Density, mean nearest-neighbour distance and minimum direct gap of crystals that contain scandium

The table lists the density, mean nearest-neighbour distance and minimum direct gap of 8 crystals that contain scandium, calculated with TM in VASP. The mean atomic mass column reflects the formula of each crystal, not a computed value.

```
crystal	structure	mean atomic mass (u)	density (g/cm³)	mean nearest-neighbour distance (Å)	minimum direct gap (eV)
YSc2InN4	Cmmm	43.71	5.770	2.314	0.83
SrSc2ZrO6	P4/mmm	36.48	4.756	2.142	1.39
ScIn2N3	Immm	52.77	7.126	2.284	1.35
ScAl2N3	Immm	23.49	4.145	2.041	2.32
Sc2AlInN4	Cmmm	35.97	5.429	2.171	1.00
ScSiO	R-3m	29.68	3.386	2.198	0.88
CuScO2	P6_3/mmc	35.12	4.542	1.909	2.31
Ba2ScTaO6	Fm-3m	59.66	7.058	2.199	3.19
```

At 2.314 Å, the mean nearest-neighbour distance of YSc2InN4 is the largest in the set. CuScO2 has the smallest, 1.909 Å. Crystals with a higher mean atomic mass mostly have a larger mean nearest-neighbour distance as well. The trend fails for SrSc2ZrO6 against ScSiO: SrSc2ZrO6 leads in mean atomic mass (36.48 u against 29.68 u), but its mean nearest-neighbour distance is smaller (2.142 Å against 2.198 Å).